Crystals that contain titanium: computed density and volume per atom

For 6 crystals that contain titanium, the density and volume per atom were obtained from PBEsol+D3 calculations carried out in Quantum ESPRESSO, and the results are compiled below. Mean atomic masses were obtained from the formulae rather than from the calculations.

| crystal | structure | density (g/cm³) | volume per atom (Å³) | mean atomic mass (u) |
|---|---|---|---|---|
| TiMo | Cmmm | 8.0 | 14.96 | 71.91 |
| TiPd | P4/mmm | 8.7 | 14.67 | 77.14 |
| TiAu | CsCl type | 12.4 | 16.35 | 122.42 |
| TiAs | NiAs type | 6.1 | 16.77 | 61.39 |
| TiAl3 | I4/mmm | 3.5 | 15.20 | 32.20 |
| TiNi | CsCl type | 6.9 | 12.78 | 53.28 |

The largest volume per atom is found for TiAs (16.77 Å³), the smallest for TiNi (12.78 Å³). The mean atomic mass and the volume per atom of the listed crystals do not appear to be correlated in any clear way.